## Table of density and net spin moment per atom: crystals that contain chromium

The table lists the density and net spin moment per atom of 8 crystals that contain chromium, calculated with PBEsol in Quantum ESPRESSO 7.5. The mean atomic mass is not a calculated result but follows from the formula.

<table>
<tr><th>crystal</th><th>structure</th><th>mean atomic mass (u)</th><th>density (g/cm³)</th><th>net moment per atom (μB)</th></tr>
<tr><td>Cr6Sb5P</td><td>R32</td><td>79.3</td><td>7.27</td><td>1.17</td></tr>
<tr><td>SrCrO3</td><td>cubic perovskite</td><td>37.5</td><td>5.76</td><td>0.00</td></tr>
<tr><td>CrGe</td><td>P6_3/mmc</td><td>62.3</td><td>5.70</td><td>0.99</td></tr>
<tr><td>ZnCr4CuO8</td><td>I-4m2</td><td>33.2</td><td>5.52</td><td>0.00</td></tr>
<tr><td>CrGe</td><td>zinc blende</td><td>62.3</td><td>4.98</td><td>1.02</td></tr>
<tr><td>CrNF</td><td>Cmmm</td><td>28.3</td><td>4.58</td><td>0.67</td></tr>
<tr><td>Cs2CrFeCl6</td><td>C2/m</td><td>58.6</td><td>3.77</td><td>0.71</td></tr>
<tr><td>Na3CrCl6</td><td>P-31c</td><td>33.4</td><td>2.31</td><td>0.30</td></tr>
</table>

Where the net spin moment per atom is larger, the mean atomic mass tends to be higher too. CrNF goes against this: its net spin moment per atom is larger than that of SrCrO3 (0.67 μB against 0.00 μB), yet its mean atomic mass is lower (28.3 u against 37.5 u).